All entries are calculated values: the electron affinity, minimum direct gap and ionisation energy of 7 films that contain arsenic, computed with PBE+D3(BJ) using CP2K 2026.2. All values refer to crystal structures that had been relaxed with PBEsol in an earlier step.

| crystal | crystal structure | film | electron affinity (eV) | minimum direct gap (eV) | ionisation energy (eV) |
|---|---|---|---|---|---|
| In2SbAs(11-20) | R3m | 8.9 Å | 3.812 | 0.818 | 4.63 |
| LaZnAgAs2(11-20) | P3m1 | 4.3 Å | 2.883 | 1.072 | 3.85 |
| Al2In3Sb4As(11-20) | R3m | 8.9 Å | 3.885 | 1.135 | 4.71 |
| AlGa2As3(010) | Imm2 | 18.1 Å | 4.166 | 1.175 | 5.03 |
| BAs(110) | zinc blende | 16.9 Å | 4.690 | 1.562 | 5.01 |
| Ga4InSbAs4(11-20) | R3m | 4.1 Å | 3.526 | 1.668 | 4.96 |
| Mg2As2O7(110) | C2/m | 10.2 Å | 4.466 | 3.243 | 7.66 |

A larger electron affinity is, for most entries, accompanied by a higher ionisation energy. The trend does not hold for In2SbAs(11-20) and Ga4InSbAs4(11-20). Although the electron affinity of In2SbAs(11-20), 3.812 eV, is larger than that of Ga4InSbAs4(11-20), 3.526 eV, the ionisation energy of In2SbAs(11-20) (4.63 eV) is lower than that of Ga4InSbAs4(11-20) (4.96 eV). With 4.690 eV, BAs(110) has the largest electron affinity of all entries, whereas the electron affinity of LaZnAgAs2(11-20), 2.883 eV, is the smallest.